Crystals that contain tin: volume per atom and effective electron mass

We calculated the volume per atom and effective electron mass of 8 crystals that contain tin. The method was SCAN, and the program was VASP.

| crystal | structure | volume per atom (Å³) | electron mass (mₑ) |
|---|---|---|---|
| SnSiO4 | Cc | 16.008 | 0.51 |
| ThPdSn | half-Heusler | 25.567 | 0.28 |
| SnPbO3 | cubic perovskite | 13.518 | 0.27 |
| ScTaSn2O6 | Fm-3m | 13.236 | 0.27 |
| Si3SnO8 | Immm | 8.841 | 0.36 |
| SnO2 | Pbcn | 11.870 | 0.20 |
| HfGeSn4N8 | Pm | 15.933 | 0.19 |
| ZnSnO3 | C2/m | 12.630 | 0.24 |

In this table, the volume per atom and the effective electron mass show no clear relation. The volume per atom is largest for ThPdSn (25.567 Å³) and smallest for Si3SnO8 (8.841 Å³).